Calculations with PET-OMat-S in UPET 0.3.1 supply the density and volume per atom of 7 crystals that contain copper, and these values make up the table below.

| crystal | structure | density (g/cm³) | volume per atom (Å³) |
|---|---|---|---|
| LaCuNCl | R3m | 4.481 | 23.3 |
| GaInCu2S4 | I-4 | 4.478 | 20.4 |
| MgCuP | Pnma | 4.401 | 14.9 |
| Ti3Cu4 | I4/mmm | 6.759 | 14.0 |
| Cu3Ge | P-6m2 | 8.182 | 13.4 |
| CoCu | Pmmn | 8.972 | 11.3 |
| NiCu | I4_1/amd | 9.075 | 11.2 |

Among these crystals, LaCuNCl has the largest volume per atom and NiCu the smallest. A general tendency may be observed here: the higher the density, the smaller, as a rule, the volume per atom. Consider, as a counterexample, LaCuNCl and MgCuP. The density is 4.481 g/cm³ for LaCuNCl and 4.401 g/cm³ for MgCuP, whereas the volume per atom is 23.3 Å³ and 14.9 Å³, so the volume per atom of LaCuNCl is larger despite its higher density. The crystals GaInCu2S4 and MgCuP have nearly the same density (4.478 g/cm³ and 4.401 g/cm³) but clearly different volumes per atom (20.4 Å³ and 14.9 Å³).